Calculations with LDA in CP2K give the electron affinity, band gap and ionisation energy of the 7 films with (11-20) faces listed here. Before these calculations, the structures were relaxed with a different method, r2SCAN.

```
crystal,crystal structure,film,electron affinity (eV),band gap (eV),ionisation energy (eV)
La2SO2(11-20),P-3m1,4.0 Å,2.133,2.63,4.763
GaInF6(11-20),R-3,10.3 Å,6.937,3.11,10.048
RbSbF6(11-20),R-3,15.5 Å,5.022,4.94,9.961
Zn2Cd2HgS5(11-20),R3m,8.0 Å,4.528,1.57,6.100
ZnGeN2(11-20),R3m,4.8 Å,5.323,0.52,5.840
AlBN2(11-20),P3m1,8.6 Å,2.544,2.84,5.379
GaInAsN(11-20),R3m,3.6 Å,4.011,1.34,5.351
```

Crystals with a higher ionisation energy tend to have a larger electron affinity as well. One counterexample is RbSbF6(11-20), whose ionisation energy of 9.961 eV is higher than that of ZnGeN2(11-20) (5.840 eV), although its electron affinity, 5.022 eV, is smaller than the 5.323 eV of ZnGeN2(11-20).

Taking the 3 crystals that contain nitrogen as a group, their mean ionisation energy is 5.523 eV. The remaining crystals average 7.718 eV. Among these crystals, the ionisation energy is highest for GaInF6(11-20) and lowest for La2SO2(11-20), at 10.048 eV and 4.763 eV respectively.